# Computed band gap and minimum optical phonon frequency for crystals that contain selenium

Calculated values of band gap and minimum optical phonon frequency for 8 crystals that contain selenium are given below. All runs used AM05 in SIESTA.

| crystal | band gap (eV) | min. optical phonon at Γ (cm⁻¹) |
|---|---|---|
| Mg3ZnSe4 (P-43m) | 2.30 | 78.8 |
| Pb2TeSe (R-3m) | 0.62 | 43.8 |
| Sn3Te2Se (P-3m1) | 0.00 | 20.2 |
| MgZnSe2 (P6_3mc) | 1.72 | 32.3 |
| Hg2TeSe (P3m1) | 0.00 | 16.7 |
| Hg4Se3S (P3m1) | 0.00 | 19.4 |
| Ga2SeO2 (I4/mmm) | 0.00 | -99.5 |
| Li6SeC (R-3m) | 0.24 | 64.6 |

Crystals with a larger band gap mostly had a higher minimum optical phonon frequency as well. Against this tendency, the minimum optical phonon frequency of MgZnSe2 (32.3 cm⁻¹) was lower than that of Li6SeC (64.6 cm⁻¹), even though MgZnSe2 had the larger band gap (1.72 eV against 0.24 eV). A negative frequency in the phonon table stood for an imaginary frequency, which meant that the structure was not stable in this form.